## Table of band gap, maximum atomic spin moment and maximum atomic orbital moment for crystals that contain oxygen

For each of 6 crystals that contain oxygen, the following table gives the band gap, maximum atomic spin moment and maximum atomic orbital moment as calculated with PBEsol+SOC in VASP. All crystal structures were relaxed beforehand with HSE06.

| crystal | structure | band gap (eV) | max. spin moment of an atom (μB) | max. orbital moment of an atom (μB) |
|---|---|---|---|---|
| MgVO3 | Cmcm | 0.862 | 0.987 | 0.013 |
| Mg4VO5 | I4/m | 0.394 | 2.541 | 0.031 |
| Ba2LaRuO6 | R-3 | 0.148 | 1.927 | 0.032 |
| Fe2O3 | R-3c | 0.000 | 3.193 | 0.075 |
| CuWO4 | P2/c | 0.000 | 0.588 | 0.048 |
| Sr3NiO4 | Pm-3m | 0.000 | 1.472 | 0.284 |

In most cases, a larger band gap goes together with a smaller maximum atomic orbital moment.